Crystals of space group R-3 that contain oxygen and their band gap and mean nearest-neighbour distance

For 7 crystals of space group R-3 that contain oxygen, the band gap and mean nearest-neighbour distance were calculated with r2SCAN+rVV10. The calculations were run in the unnamed plane-wave code, and the results are collected in the table below. Mean atomic masses are taken from the formula of each crystal.

\begin{tabular}{lrrr}
\hline
crystal & band gap (eV) & mean atomic mass (u) & mean nearest-neighbour distance (Å) \\
\hline
ZnSiO3 & 4.77 & 28.3 & 1.808 \\
Mg3SeO6 & 3.39 & 24.8 & 1.864 \\
ZnGeO3 & 3.22 & 37.2 & 1.891 \\
CaGeO3 & 4.73 & 32.1 & 1.957 \\
ZnSnO3 & 2.20 & 46.4 & 2.024 \\
ZnPbO3 & 0.35 & 64.1 & 2.056 \\
CdSnO3 & 1.80 & 55.8 & 2.081 \\
\hline
\end{tabular}

The mean nearest-neighbour distance and the mean atomic mass tend to increase together. Mg3SeO6 and ZnSiO3 run against this tendency. Mg3SeO6 has the larger mean nearest-neighbour distance (1.864 Å against 1.808 Å), yet its mean atomic mass is lower (24.8 u against 28.3 u).